# Effective electron mass and volume per atom of crystals that contain niobium

The table lists the effective electron mass and volume per atom of 11 crystals that contain niobium, calculated with r2SCAN in VASP 6.6.1. The mean atomic mass is not a result of the calculations. It follows from the chemical formula.

| crystal | structure | electron mass (mₑ) | mean atomic mass (u) | volume per atom (Å³) |
|---|---|---|---|---|
| La2TaNbO8 | P2 | 2.443 | 57 | 13.8 |
| YScTaNbO8 | P2 | 2.248 | 45 | 12.2 |
| YNbO4 | P2/c | 1.990 | 41 | 12.2 |
| LaYNb2O8 | P2 | 1.884 | 45 | 13.0 |
| NbCuO3 | R3c | 0.937 | 41 | 11.1 |
| KSrZrNbO6 | P4_2/mmc | 0.528 | 41 | 13.6 |
| KNb2CuO6 | R32 | 0.503 | 38 | 11.9 |
| TaNbAg2O6 | R-3 | 0.472 | 59 | 12.1 |
| KNaTaNbO6 | Pmmm | 0.424 | 43 | 12.7 |
| KNbO3 | cubic perovskite | 0.414 | 36 | 12.8 |
| Nb4Co4Si3Ge | P-43m | 0.243 | 64 | 14.7 |

The effective electron mass ranges from 0.243 mₑ for Nb4Co4Si3Ge to 2.443 mₑ for La2TaNbO8. In this table the volume per atom and the effective electron mass show no clear relation. The 3 crystals that contain yttrium have a mean effective electron mass of 2.041 mₑ, the others a mean of 0.746 mₑ. YScTaNbO8 and TaNbAg2O6 differ little in volume per atom, 12.2 Å³ compared with 12.1 Å³, but considerably in effective electron mass, 2.248 mₑ compared with 0.472 mₑ.